### Calculated lattice parameters b of crystals of space group P2/m that contain tellurium

r2SCAN+rVV10 calculations in VASP give the lattice parameters b shown below for 9 crystals of space group P2/m that contain tellurium. Unlike the other columns, the mean atomic mass follows from the formula alone.

<table>
<tr><th>crystal</th><th>b (Å)</th><th>mean atomic mass (u)</th></tr>
<tr><td>TaPtTe4</td><td>3.8857</td><td>147.74</td></tr>
<tr><td>HfPt2SnTe8</td><td>4.0501</td><td>142.35</td></tr>
<tr><td>ReSnTe4</td><td>3.6476</td><td>135.89</td></tr>
<tr><td>TaSnTe4</td><td>3.8243</td><td>135.01</td></tr>
<tr><td>PtMoTe4</td><td>3.7694</td><td>133.57</td></tr>
<tr><td>TaMoTe4</td><td>3.6267</td><td>131.22</td></tr>
<tr><td>MoSnTe4</td><td>3.7252</td><td>120.84</td></tr>
<tr><td>PdMoTe4</td><td>3.7151</td><td>118.80</td></tr>
<tr><td>TaPtTe2S2</td><td>3.5588</td><td>115.89</td></tr>
</table>

Broadly, a crystal with a larger lattice parameter b also has a higher mean atomic mass. Compared with ReSnTe4, PtMoTe4 has a larger lattice parameter b (3.7694 Å, 3.6476 Å) and still a lower mean atomic mass (133.57 u, 135.89 u). The lattice parameter b spans from 3.5588 Å for TaPtTe2S2 to 4.0501 Å for HfPt2SnTe8.